**Table of elastic constant C13, minimum optical phonon frequency, elastic constant C11 and bulk modulus for crystals of space group I4/mmm**

The table below lists the elastic constant C13, minimum optical phonon frequency, elastic constant C11 and bulk modulus of 6 crystals of space group I4/mmm. All values were calculated with GFN1-xTB in tblite 0.8.0.

<table>
<tr><th>crystal</th><th>C13 (GPa)</th><th>min. optical phonon at Γ (cm⁻¹)</th><th>C11 (GPa)</th><th>bulk modulus (GPa)</th></tr>
<tr><td>CdPb4Se5</td><td>26</td><td>22</td><td>134</td><td>75</td></tr>
<tr><td>TaW6</td><td>225</td><td>90</td><td>442</td><td>303</td></tr>
<tr><td>C</td><td>169</td><td>758</td><td>1035</td><td>493</td></tr>
<tr><td>ZnPb4Se5</td><td>27</td><td>22</td><td>135</td><td>76</td></tr>
<tr><td>Cu3AuCl4</td><td>58</td><td>22</td><td>109</td><td>79</td></tr>
<tr><td>Nb7V</td><td>102</td><td>90</td><td>187</td><td>122</td></tr>
</table>

In most pairs of crystals, the one with the higher elastic constant C13 also has the higher bulk modulus. The tendency does not hold for TaW6 compared with C. With 225 GPa its elastic constant C13 is higher than the 169 GPa of C, while its bulk modulus of 303 GPa is lower than 493 GPa. Of all crystals in the table, C has the highest bulk modulus, at 493 GPa, and CdPb4Se5 the lowest, at 75 GPa.